### Crystals of space group I-4: volume per atom and effective electron mass

For 10 crystals of space group I-4, the volume per atom and effective electron mass given here were calculated with AM05, using VASP.

| crystal | volume per atom (Å³) | electron mass (mₑ) |
|---|---|---|
| ZnGa2S4 | 20.77 | 0.227 |
| MgAlGaSe4 | 25.55 | 0.203 |
| Ga2CdO4 | 14.49 | 0.266 |
| YV2AlO8 | 10.50 | 3.264 |
| Na2AlGaS4 | 22.90 | 0.304 |
| GaInHgTe4 | 33.40 | 0.066 |
| K2BaGeO4 | 20.37 | 0.455 |
| AlGaAu2S4 | 20.65 | 0.092 |
| InPS4 | 25.10 | 0.411 |
| LuYV2O8 | 11.53 | 2.453 |

The largest volume per atom in the table belongs to GaInHgTe4 (33.40 Å³), the smallest to YV2AlO8 (10.50 Å³). Taken as a whole, the data suggest that a larger volume per atom is usually accompanied by a smaller effective electron mass. An exception is InPS4 compared with AlGaAu2S4: its volume per atom is larger, 25.10 Å³ against 20.65 Å³, yet its effective electron mass, 0.411 mₑ, is larger than the 0.092 mₑ of AlGaAu2S4. Averaged over the 4 crystals that contain oxygen, the volume per atom is 14.22 Å³. For the others it is 24.73 Å³. Calculations of this kind do not establish whether all of these crystals can be made, and some of them exist only on paper.